## Results for crystals of two elements: Fermi velocity and density of states near the Fermi level

We calculated the Fermi velocity and density of states near the Fermi level of 14 crystals of two elements with PBE, using Quantum ESPRESSO 7.5, and the results are given below. The geometries used here came from an earlier relaxation with LDA. The mean atomic mass was not a calculated result but followed from the formula.

```
crystal             mean Fermi velocity (×10⁵ m/s)  DOS within 0.2 eV of the Fermi level (states/eV per atom)  mean atomic mass (u)
ZrN (rock salt)                              10.45                                                        0.3                  52.6
TiN (rock salt)                               7.44                                                        0.4                  30.9
PdSb (NiAs type)                              8.29                                                        0.4                 114.1
TaRe (Cmmm)                                   7.03                                                        0.5                 183.6
GaBi (R-3m)                                  12.05                                                        0.5                 139.4
GaBi (CsCl type)                             12.43                                                        0.5                 139.4
GaBi (NiAs type)                              9.08                                                        0.6                 139.4
WAs (I4_1md)                                  4.19                                                        0.6                 129.4
MnSe (rock salt)                              5.83                                                        0.6                  67.0
FeNi3 (Cu3Au type)                            2.98                                                        0.7                  58.0
CoAg (WC type)                                3.05                                                        1.1                  83.4
MnTe (NiAs type)                              2.39                                                        1.2                  91.3
MnFe2 (CdI2 type)                             3.05                                                        1.6                  55.5
LaY (WC type)                                 2.68                                                        1.6                 113.9
```

Of all entries, the Fermi velocity was highest for GaBi (CsCl type) (12.43 ×10⁵ m/s) and lowest for MnTe (2.39 ×10⁵ m/s). A higher density of states near the Fermi level tended to go with a lower Fermi velocity. GaBi (NiAs type) and TaRe went against this. GaBi (NiAs type) had the higher density of states near the Fermi level, 0.6 states/eV per atom against 0.5 states/eV per atom, but its Fermi velocity, 9.08 ×10⁵ m/s, was higher than the 7.03 ×10⁵ m/s of TaRe.